**Band gaps, computed for crystals that contain zinc**

We calculated band gaps for 10 crystals that contain zinc with PBE+D3(BJ), using CP2K 2026.2, and put the results in the table below. Before any of this, the crystal structures were relaxed using PBE. The mean atomic mass follows directly from the chemical formula, so no calculation was needed for it.

```
crystal     structure  mean atomic mass (u)  band gap (eV)
ZnCdSe2          P3m1                  83.9            0.6
MgZn3Cd2O6         Pm                  45.1            0.3
Zn2CuO3        P6_3mc                  40.4            0.0
ZnO            P6_3mc                  40.7            0.7
ZnIn2O4        spinel                  51.3            1.2
ZnTe         wurtzite                  96.5            1.1
Mg2Zn3CdO6         Pm                  37.8            1.2
ZnHgS2            R3m                  82.5            0.3
ZnS               R3m                  48.7            2.0
ZnGa4CdO8        C2/m                  41.8            0.7
```

Of all the crystals listed, ZnS comes out with the largest band gap, 2.0 eV, while Zn2CuO3 has the smallest, 0.0 eV. As far as this table goes, mean atomic mass and band gap look unrelated. One caveat: whether all of these crystals can be made is not something this kind of calculation shows, and some exist only on paper.